Mean nearest-neighbour distance, Fermi velocity and density for a set of crystals that contain nickel

Using CP2K with PBE, I obtained mean nearest-neighbour distance, Fermi velocity and density for 10 crystals that contain nickel. These are listed in the table.

| crystal | structure | mean nearest-neighbour distance (Å) | mean Fermi velocity (×10⁵ m/s) | density (g/cm³) |
|---|---|---|---|---|
| Ta3Ni | Cu3Au type | 2.8584 | 3.54 | 15.1 |
| NiRu3 | Pmmm | 2.5892 | 3.61 | 11.4 |
| NiRu | CsCl type | 2.5294 | 4.11 | 10.6 |
| TaNiSi | half-Heusler | 2.4520 | 3.85 | 9.8 |
| NiPtSi2 | P4mm | 2.3757 | 5.71 | 9.6 |
| AlGaNiPd | P4mm | 2.5586 | 7.59 | 8.0 |
| ZnNiSb2 | P-3m1 | 2.6403 | 5.73 | 7.4 |
| MgNi2Sn | Heusler | 2.7033 | 6.19 | 7.1 |
| LaNi2Si | R-3m | 2.5307 | 4.19 | 6.6 |
| Al2NiCu | P4mm | 2.4859 | 6.73 | 5.5 |

As a rule, the density is lower where the Fermi velocity is higher, though not in every case. This does not hold for AlGaNiPd and LaNi2Si. Although AlGaNiPd has the higher Fermi velocity (7.59 ×10⁵ m/s against 4.19 ×10⁵ m/s), its density of 8.0 g/cm³ is higher than that of LaNi2Si, 6.6 g/cm³.